The formation energy, density and volume per atom in this table were calculated for 19 crystals that contain lithium with SevenNet-0. The calculations were run in SevenNet. Unlike the other columns, the mean atomic mass comes from the formula alone and not from the calculations.

```
crystal          structure  formation energy (eV/atom)  density (g/cm³)  mean atomic mass (u)  volume per atom (Å³)
Cs2LiInCl6            R-3m                     -1.7383              3.4                 60.03                 29.68
Li3Al2Bi2             C2/m                     -0.2175              5.0                 70.39                 23.46
LiYGa4               P-6m2                     -0.4893              5.5                 62.46                 18.83
LiPt2Sn           P6_3/mmc                     -0.5077             11.9                128.95                 18.04
Li2MgSiO4            P-3m1                     -1.8096              2.5                 16.28                 11.02
LiFeP               P4/nmm                     -0.6691              3.8                 31.25                 13.56
LiZnAlF6             P-31c                     -2.9792              3.8                 23.70                 10.48
LiZnAl                P4mm                     -0.0483              3.2                 33.10                 17.33
LiSc2NbO6               Pm                     -2.9566              3.3                 28.58                 14.16
LiLaTiNbO6           F-43m                     -2.8145              5.1                 38.26                 12.52
CaLi2SiO4            I-42m                     -2.7142              2.8                 18.25                 10.64
LiGeBO4                I-4                     -2.1365              3.5                 22.05                 10.36
LiHS                Pmc2_1                     -0.7892              1.4                 13.34                 16.15
Ba2SrCaLi4Bi4         C2/m                     -0.8452              5.7                105.50                 30.62
CsRb3Li2In2Cl12        R3m                     -1.7148              3.1                 52.91                 28.48
LiSc2Ir            Heusler                     -0.6745              6.8                 72.27                 17.55
Ca2LiRuO6             I4/m                     -1.9033              4.1                 28.42                 11.37
Li3In2               P-3m1                     -0.2024              4.2                 50.09                 20.03
LiY3TeSeS3             P-6                     -1.4255              2.8                 64.05                 37.56
```

Where the density is higher, the mean atomic mass is mostly higher as well. Not every pair follows the pattern. For Ca2LiRuO6 and LiY3TeSeS3, the densities are 4.1 g/cm³ and 2.8 g/cm³, so Ca2LiRuO6 has the higher density, yet the mean atomic masses are 28.42 u and 64.05 u, and the mean atomic mass of Ca2LiRuO6 is the lower one. Even with heavier atoms, LiY3TeSeS3 ends up less dense than Ca2LiRuO6, because its volume per atom of 37.56 Å³ exceeds the 11.37 Å³ of Ca2LiRuO6. Since density is mean atomic mass over volume per atom, the larger volume decides the outcome. Among these crystals, LiPt2Sn has the highest density, at 11.9 g/cm³, and LiHS the lowest, at 1.4 g/cm³.